# Calculated lattice parameter c and density of crystals of space group P4_12_12 that contain oxygen

Using PBEsol as implemented in GPAW, the lattice parameter c and density of 6 crystals of space group P4_12_12 that contain oxygen were calculated. The results are shown below.

```
crystal	c (Å)	density (g/cm³)
CO2	5.578	3.237
SiO2	6.976	2.275
SeO2	6.977	4.359
GeO2	7.210	3.928
TeO2	7.455	6.140
TiO2	8.351	1.822
```

TeO2 shows the highest density in the table (6.140 g/cm³), while the lowest belongs to TiO2 (1.822 g/cm³). In this table, the density and the lattice parameter c show no clear relation to each other. The density shows no steady rise or fall along CO2 3.237 g/cm³, SiO2 2.275 g/cm³, GeO2 3.928 g/cm³, although only one element changes, moving down its group.